# Calculated density, formation energy and volume per atom for crystals that contain titanium

We look at 8 crystals that contain titanium. Their density, formation energy and volume per atom were calculated with r2SCAN. The code was the unnamed code. The mean atomic mass does not depend on the method. It follows from the formula.

\begin{tabular}{lrrrrr}
\hline
crystal & structure & mean atomic mass (u) & density (g/cm³) & formation energy (eV/atom) & volume per atom (Å³) \\
\hline
TiSiO4 & Cmmm & 23 & 4.3 & -3.0353 & 9.09 \\
TiCrCN & R3m & 31 & 5.5 & -0.9418 & 9.42 \\
TiAl4Mo & C2/m & 42 & 4.6 & -0.3590 & 15.31 \\
LiTiSnBiO6 & R3 & 48 & 6.6 & -2.1601 & 11.95 \\
TiGe2 & Cmcm & 64 & 6.7 & -0.4094 & 16.07 \\
TiAlCuW & F-43m & 81 & 9.1 & 0.0837 & 14.64 \\
TiMo3 & Immm & 84 & 8.9 & -0.1402 & 15.62 \\
Ti3Ag5 & Amm2 & 85 & 8.3 & 0.0975 & 17.14 \\
\hline
\end{tabular}

Ti3Ag5 has the largest volume per atom, at 17.14 Å³. TiSiO4 has the smallest, at 9.09 Å³. Sort the crystals by mean atomic mass. The volume per atom then mostly rises along the list. So a higher mean atomic mass tends to go with a larger volume per atom. LiTiSnBiO6 and TiAl4Mo are one exception. The mean atomic mass of LiTiSnBiO6 is higher (48 u against 42 u). But its volume per atom is smaller (11.95 Å³ against 15.31 Å³).